### Computed density of states near the Fermi level and maximum atomic spin moment of crystals of two elements

This entry collects density of states near the Fermi level and maximum atomic spin moment of 12 crystals of two elements, each obtained with PBE+rVV10L in VASP 6.6.1. The geometries were relaxed with PBEsol prior to these calculations.

| crystal | DOS within 0.2 eV of the Fermi level (states/eV per atom) | max. spin moment of an atom (μB) |
|---|---|---|
| V3S4 (C2/m) | 0.47 | 1.557 |
| MoO2 (P4_2/mnm) | 0.38 | 1.834 |
| FeTe (NiAs type) | 0.82 | 1.553 |
| V3Te4 (C2/m) | 0.72 | 1.725 |
| V3Se4 (C2/m) | 0.50 | 1.702 |
| CoRh (R-3m) | 1.50 | 1.794 |
| CoPd (WC type) | 1.02 | 1.936 |
| Co2Rh (P-3m1) | 1.05 | 1.672 |
| VO2 (rutile) | 0.49 | 1.032 |
| FeCo (Cmmm) | 0.86 | 2.553 |
| VPd3 (I4/mmm) | 0.82 | 0.457 |
| Fe3Ge (Cu3Au type) | 0.71 | 2.133 |

The maximum atomic spin moment ranges from 0.457 μB for VPd3 to 2.553 μB for FeCo. The table gives no sign of a systematic relation between density of states near the Fermi level and maximum atomic spin moment. In V3S4 1.557 μB, V3Se4 1.702 μB, V3Te4 1.725 μB, one element moves down its group and the maximum atomic spin moment rises throughout. The 5 crystals that contain vanadium have a mean maximum atomic spin moment of 1.295 μB, the others one of 1.925 μB.